The minimum direct gap, ionisation energy and electron affinity reported here for 14 films that contain tellurium are calculated values. They were obtained with VASP 6.6.1, using PBE.

| crystal | crystal structure | film | minimum direct gap (eV) | ionisation energy (eV) | electron affinity (eV) |
|---|---|---|---|---|---|
| Zn3Cd2TeS4(11-20) | R3m | 4.1 Å | 2.50 | 5.964 | 3.46 |
| Mg4Te3Se(11-20) | P3m1 | 6.8 Å | 2.61 | 5.778 | 3.21 |
| Cd5Te2Se2S(11-20) | R3m | 8.9 Å | 1.33 | 5.563 | 4.24 |
| CdHgTeS(11-20) | P3m1 | 8.9 Å | 1.07 | 5.532 | 4.46 |
| ZnCdTeSe(11-20) | R3m | 15.3 Å | 1.13 | 5.418 | 4.28 |
| MgHgTeSe(11-20) | R3m | 6.7 Å | 1.38 | 5.367 | 3.99 |
| Hg5Te2Se2S(11-20) | R3m | 6.8 Å | 0.70 | 5.254 | 4.56 |
| Tl6TeO6(0001) | R-3 | 3.7 Å | 3.28 | 5.246 | 1.97 |
| Mg5Te3Se2(100) | C2/m | 13.7 Å | 1.17 | 5.156 | 3.98 |
| CdPbTe2(100) | Pmn2_1 | 4.6 Å | 1.17 | 5.156 | 4.12 |
| HgTe(10-10) | P3_221 | 9.6 Å | 0.74 | 4.829 | 4.10 |
| PbTe(001) | rock salt | 19.7 Å | 1.07 | 4.686 | 3.62 |
| CdSn2Te3(10-10) | P-3m1 | 3.9 Å | 0.48 | 4.552 | 4.19 |
| Ge2SnTe3(11-20) | – | 13 Å, Sn at the surface | 0.27 | 4.100 | 3.90 |

- The largest minimum direct gap in the table is found for Tl6TeO6(0001), at 3.28 eV, and the smallest for Ge2SnTe3(11-20), at 0.27 eV.
- The minimum direct gaps and ionisation energies in the table are broadly correlated: crystals with a larger minimum direct gap mostly show a higher ionisation energy.
- An exception to this trend is Tl6TeO6(0001): its minimum direct gap is larger than that of Cd5Te2Se2S(11-20) (3.28 eV vs 1.33 eV), yet its ionisation energy is lower (5.246 eV vs 5.563 eV).